# Calculated volume per atom and density of crystals that contain yttrium

Below are 12 crystals that contain yttrium. Their volume per atom and density were computed at the PBE level with the unnamed code. Note on the mass column: it comes from the formula alone, not from the calculations. With PBE, calculated volumes are usually slightly too large. This makes the densities slightly too low.

```
crystal             volume per atom (Å³)  density (g/cm³)  mean atomic mass (u)
Y2Os (cubic Laves)                    23              8.9                 122.7
YNb2 (I4/mmm)                         22              6.8                  91.6
YPbF3 (P6_3/mmc)                      19              6.2                  70.6
YTiGeAs3 (R3)                         22              5.4                  72.4
Y2RhC3 (P6/mmm)                       16              5.3                  52.8
Y2AlN3 (Cmc2_1)                       15              4.6                  41.1
Y3F2 (Pmmm)                           23              4.3                  60.9
YSi (rock salt)                       25              4.0                  58.5
YAl2N3 (P3m1)                         13              3.9                  30.8
Y3Be2 (Pm-3m)                         27              3.5                  56.9
NaYS2 (R-3m)                          23              3.2                  44.0
Ca2YFeC6N6 (Fm-3m)                    20              2.0                  23.8
```

Of all the crystals, Y2Os has the highest density, with 8.9 g/cm³. At the other end stands Ca2YFeC6N6, with 2.0 g/cm³. There is a general trend between the mean atomic mass and the density. It is not strict, but a higher mean atomic mass mostly means a higher density. An exception to the trend: Y3Be2 has a higher mean atomic mass than Y2AlN3 (56.9 u against 41.1 u), but a lower density (3.5 g/cm³ against 4.6 g/cm³). The atoms of Y3Be2 take up more room, 27 Å³ per atom against 15 Å³ for Y2AlN3. This is why Y3Be2 is the less dense crystal. Its heavier atoms are not enough to change that. Density depends only on mass and volume per atom. We find the same kind of exception for Y3F2 and Y2RhC3. Here Y3F2 has the higher mean atomic mass, 60.9 u compared with 52.8 u. Its density should then follow the tendency. Instead, the density of Y3F2 is lower, at 4.3 g/cm³ compared with 5.3 g/cm³ for Y2RhC3. The atoms of Y3F2 are heavier than those of Y2RhC3. Even so, Y3F2 is less dense. Its atoms take up more room, 23 Å³ per atom against 16 Å³. Density is mean atomic mass divided by volume per atom, and here the volume wins. Consider only the 3 crystals that contain nitrogen. Their mean density comes to 3.5 g/cm³. The remaining crystals give a mean of 5.3 g/cm³.